# Formation energy, Young's modulus and transverse speed of sound of crystals that contain magnesium

The formation energy, Young's modulus and transverse speed of sound in this table came from MACE-MPA-0 calculations run in MACE, one for each of the 9 crystals that contain magnesium.

| crystal | structure | formation energy (eV/atom) | Young's modulus (GPa) | transverse speed of sound (km/s) |
|---|---|---|---|---|
| CaMgSiCO6 | R3 | -2.5113 | 82.69 | 3.36 |
| Mg3ZnO4 | Pm-3m | -2.4907 | 247.07 | 4.83 |
| Mg2SiGeO6 | C2/m | -2.4133 | 205.65 | 4.14 |
| Mg3CdO4 | Pm-3m | -2.2902 | 198.51 | 4.07 |
| MgGa2O4 | spinel | -2.2866 | 189.78 | 3.81 |
| Mg3Te2S | I-4m2 | -1.0391 | 39.69 | 2.12 |
| MgCd2Se2S | P2_1 | -0.8607 | 40.86 | 1.86 |
| Mg3CdTe3Se | Pmm2 | -0.8559 | 34.15 | 1.77 |
| YMgGe | Cmcm | -0.5898 | 105.49 | 3.08 |

Looking down the formation energy column, YMgGe came out on top with -0.5898 eV/atom, while CaMgSiCO6 was at the other end with -2.5113 eV/atom. On the whole, transverse speed of sound and formation energy pulled in opposite directions here. Where the transverse speed of sound was higher, the formation energy was mostly lower. Mg2SiGeO6 and CaMgSiCO6 were among the cases that broke the trend. With 4.14 km/s, Mg2SiGeO6 had a transverse speed of sound that was higher than the 3.36 km/s of CaMgSiCO6, and still its formation energy of -2.4133 eV/atom was higher than the -2.5113 eV/atom of CaMgSiCO6.